# Maximum zone-centre phonon frequency without LO shift and volume per atom of selected crystals of four elements

The following table summarizes calculated maximum zone-centre phonon frequency without LO shift and volume per atom for 9 crystals of four elements. The calculations employed r2SCAN as implemented in the unnamed plane-wave code.

```
crystal             max. phonon at Γ, no LO shift (cm⁻¹)  volume per atom (Å³)
GaIn2Sb2As (P3m1)                                    213                30.883
InAgAsCl (P3m1)                                      236                28.090
Mg2GeSnSe6 (R3)                                      253                23.571
K4CdAsP (R3m)                                        335                37.264
AlGaAu2S4 (I-4)                                      427                20.980
InBi2BrO4 (P4/mmm)                                   554                16.901
Ga4B2Sb3As3 (P3m1)                                   591                22.687
Na2GaCoO4 (C2/m)                                     594                 9.741
MgHfIn2O6 (P-3m1)                                    687                12.669
```

- A larger volume per atom is, for the most part, accompanied by a lower maximum zone-centre phonon frequency without LO shift.
- A counterexample is given by K4CdAsP and InAgAsCl. With a volume per atom of 37.264 Å³, K4CdAsP exceeds InAgAsCl (28.090 Å³) in this respect, but its maximum zone-centre phonon frequency without LO shift, 335 cm⁻¹, is higher than the 236 cm⁻¹ found for InAgAsCl.
- Crystals that contain oxygen, 3 in number, show a mean volume per atom of 13.104 Å³, whereas the others show a mean of 27.246 Å³.
- The largest volume per atom in the table, 37.264 Å³, belongs to K4CdAsP, and the smallest, 9.741 Å³, to Na2GaCoO4.